**A table of mean nearest-neighbour distance and surface energy for films with (110) faces**

The table below lists the mean nearest-neighbour distance and surface energy of 19 films with (110) faces, all calculated with PET-OMAD-S in UPET.

| crystal | crystal structure | film | mean nearest-neighbour distance (Å) | surface energy (J/m²) |
|---|---|---|---|---|
| HgSe(110) | zinc blende | 4.3 Å | 2.565 | 0.15 |
| NaBi(110) | P4/mmm | 9.7 Å | 3.253 | 0.28 |
| KHg2(110) | Imma | 4.3 Å | 3.129 | 0.31 |
| CdSe(110) | zinc blende | 10.8 Å | 2.595 | 0.34 |
| GaCuSe2(110) | I-42d | 3.9 Å | 2.335 | 0.35 |
| InAgS2(110) | I-42d | 6.3 Å | 2.427 | 0.40 |
| CuBS2(110) | I-42d | 5.3 Å | 1.943 | 0.41 |
| InAs(110) | zinc blende | 10.8 Å | 2.624 | 0.52 |
| GePb(110) | zinc blende | 18.2 Å | 2.745 | 0.59 |
| Li9Al4(110) | P-1 | 4.3 Å | 2.764 | 0.80 |
| LiCdAg2(110) | Heusler | 4.6 Å | 2.787 | 0.81 |
| LaAs(110) | rock salt | 15.3 Å | 2.990 | 0.90 |
| Al3PN2(110) | Cmc2_1 | 5.0 Å | 1.923 | 1.28 |
| CuAu3(110) | P4/mmm | 8.1 Å | 2.675 | 1.31 |
| HfTa2C3(110) | I4/mmm | 4.5 Å | 2.143 | 1.83 |
| AlRh(110) | CsCl type | 10.6 Å | 2.526 | 1.90 |
| Nb(110) | bcc | 6.9 Å | 2.765 | 2.12 |
| Hf5CN4(110) | I4/m | 5.1 Å | 2.118 | 2.23 |
| TaWMo(110) | I4mm | 11.2 Å | 2.667 | 3.12 |

Of all the crystals in the table, NaBi(110) has the largest mean nearest-neighbour distance, 3.253 Å, and Al3PN2(110) the smallest, 1.923 Å. Sorting the crystals by mean nearest-neighbour distance leaves the surface energy scattered, so within this table the two are not clearly related. The crystals CuAu3(110) and TaWMo(110) have nearly the same mean nearest-neighbour distance, 2.675 Å and 2.667 Å, yet their surface energy differs clearly: 1.31 J/m² against 3.12 J/m².